# Calculated substitution energy and distance to the site's neighbours of vanadium-doped crystals that contain sulfur

This table collects the calculated substitution energy and distance to the site's neighbours of 9 vanadium-doped crystals that contain sulfur. All values come from PBE+D3(BJ) calculations carried out in GPAW 26.7.0.

```
crystal   crystal structure                                                               defect  substitution energy (eV)  mean distance to neighbours (Å)
MoTeS                    Cm                                            V-doped, cell of 27 atoms                     0.105                            2.603
W4Se3S5                P3m1                                            V-doped, cell of 36 atoms                    −0.172                            2.415
WMoTeS3                P3m1                                            V-doped, cell of 24 atoms                     0.076                            2.501
Mo2SeS3                 R3m                                            V-doped, cell of 24 atoms                    −0.039                            2.356
TaWSeS3                P3m1                                            V-doped, cell of 24 atoms                     0.306                            2.447
WMoSe2S2              P-6m2                                            V-doped, cell of 24 atoms                    −0.164                            2.474
WS2                P6_3/mmc  V-doped, +4.5% biaxial strain in the (0001) plane, cell of 24 atoms                    −0.225                            2.395
NbWS4                 P-6m2                                            V-doped, cell of 24 atoms                     0.547                            2.378
TaMoS4                P-6m2                                            V-doped, cell of 24 atoms                     0.192                            2.369
```

In this table the distance to the site's neighbours and the substitution energy show no clear relation. Of the crystals listed, V-doped NbWS4 has the highest substitution energy (0.547 eV) and V-doped WS2 the lowest substitution energy (−0.225 eV).

The defects considered carry no charge, and their energies assume that atoms are exchanged with the pure elements.